This entry gives Debye temperature, Grüneisen parameter, volume per atom and longitudinal speed of sound for 9 crystals of space group P-4m2 that contain germanium. The values come from PET-OMAD-S calculations in UPET 0.3.1.

| crystal | elastic Debye temperature (K) | Grüneisen parameter at 300 K | volume per atom (Å³) | longitudinal speed of sound (km/s) |
|---|---|---|---|---|
| Ge2SnPb | 175 | 0.326 | 30.1 | 3.200 |
| SiGe2Pb | 225 | 0.816 | 25.9 | 3.781 |
| Ge3Sn | 258 | 0.691 | 25.6 | 4.131 |
| SiGe2Sn | 276 | 0.524 | 24.6 | 4.477 |
| Si2GeSn | 335 | 0.480 | 24.0 | 5.162 |
| SiGe3 | 358 | 0.529 | 22.0 | 5.226 |
| Hf2SiGeS2 | 394 | 1.501 | 16.5 | 5.261 |
| Ti2NiPtGe2 | 388 | 1.404 | 16.0 | 5.413 |
| Si7Ge | 513 | 0.360 | 20.3 | 7.406 |

The longitudinal speed of sound of Si7Ge is 7.406 km/s, the highest here. The longitudinal speed of sound of Ge2SnPb is 3.200 km/s, the lowest here. There is a tendency here. Crystals with a higher longitudinal speed of sound usually have a higher Debye temperature. Compare Ti2NiPtGe2 with Hf2SiGeS2. Ti2NiPtGe2 has the higher longitudinal speed of sound (5.413 km/s against 5.261 km/s), but its Debye temperature is lower (388 K against 394 K).